What follows is a table of 8 crystals of space group P4/mmm that contain chlorine with their minimum optical phonon frequency, Young's modulus, elastic constant C13 and elastic constant C12. None of the values is measured. All were calculated at the PET-OMAD-S level using UPET 0.3.1.

```
crystal     min. optical phonon at Γ (cm⁻¹)  Young's modulus (GPa)  C13 (GPa)  C12 (GPa)
K2PtCl4                                82.3                  21.51          7       5.67
K2NiCl4                                72.7                  19.02          9       3.10
Rb2PtCl4                               62.8                  18.59          8       4.80
Ca6AsPCl6                              61.1                  70.24         14      14.07
Ca6SbPCl6                              53.1                  62.07         12      11.65
Ca6BiPCl6                              47.1                  59.69         12      11.55
Cs2InAuCl6                             32.4                  32.56         17      20.14
KSn2PCl6                              -49.0                  19.39         11       1.93
```

There is a tendency here: where the Young's modulus is higher, the elastic constant C12 is mostly higher as well. The tendency does not always hold. For Ca6SbPCl6 the Young's modulus is 62.07 GPa, for Cs2InAuCl6 it is 32.56 GPa. The elastic constant C12 of Ca6SbPCl6 is 11.65 GPa, which is lower than the 20.14 GPa of Cs2InAuCl6. A second exception concerns KSn2PCl6 and Rb2PtCl4. KSn2PCl6 has the higher Young's modulus, 19.39 GPa against 18.59 GPa, yet its elastic constant C12 is lower than that of Rb2PtCl4, 1.93 GPa against 4.80 GPa. No crystal in the table exceeds Cs2InAuCl6 in elastic constant C12, which reaches 20.14 GPa there, and none falls below KSn2PCl6, at 1.93 GPa.

If we look down the frequency column and find a negative number, we should take it as an imaginary frequency. That is the sign that the structure would not remain stable in this arrangement.